For 7 crystals of space group P3m1 that contain nitrogen, the table gives the volume per atom and band gap as calculated with LDA. The calculations were run in SIESTA.

| crystal | volume per atom (Å³) | band gap (eV) |
|---|---|---|
| AlBN2 | 8.024 | 4.090 |
| GaBN2 | 8.431 | 3.626 |
| Y3Al2InN6 | 14.669 | 1.415 |
| InBN2 | 10.230 | 0.994 |
| GaIn2AsN2 | 17.317 | 0.000 |
| TaNbN2 | 12.616 | 0.000 |
| Al3SbN2 | 14.876 | 0.000 |

In the series AlBN2 4.090 eV, GaBN2 3.626 eV, InBN2 0.994 eV, only one element changes, moving down a group of the periodic table, and the band gap falls at every step. On the whole, the volume per atom tends to be smaller where the band gap is larger. This does not hold for Y3Al2InN6 and InBN2. Although Y3Al2InN6 has a larger band gap, 1.415 eV against 0.994 eV, its volume per atom of 14.669 Å³ is larger than the 10.230 Å³ of InBN2. Band gaps calculated with LDA are usually smaller than measured ones.